For 12 crystals that contain cadmium, the mean nearest-neighbour distance, density and band gap given here were calculated with r2SCAN, using the unnamed code.

```
crystal    structure  mean nearest-neighbour distance (Å)  density (g/cm³)  band gap (eV)
CaCd3F8        Pm-3m                                2.338              5.6           4.36
Zn2CdSeS2     Cmc2_1                                2.391              4.8           2.01
Cd2SiGeP4        I-4                                2.344              4.3           1.61
MgCd3O4           Cm                                2.082              5.9           0.74
Zn3CdO4         P3m1                                1.985              6.0           0.59
CdSb            Pbca                                2.827              6.6           0.36
Th8CdCu3        P422                                3.003             11.3           0.00
CdHg3O4        Pm-3m                                2.411             11.5           0.00
Zn2CdCu       P4/mmm                                2.616              8.5           0.00
CdPbSeS       P4/mmm                                2.878              7.1           0.00
CdRe3Ge2      P6/mmm                                2.626             12.6           0.00
CdAgN       P6_3/mmc                                2.434              8.2           0.00
```

Crystals with a higher density mostly have a smaller band gap. Not every pair follows the pattern. For CaCd3F8 and Cd2SiGeP4, the densities are 5.6 g/cm³ and 4.3 g/cm³, so CaCd3F8 has the higher density, yet the band gaps are 4.36 eV and 1.61 eV, and the band gap of CaCd3F8 is the larger one. The density ranges from 4.3 g/cm³ for Cd2SiGeP4 to 12.6 g/cm³ for CdRe3Ge2.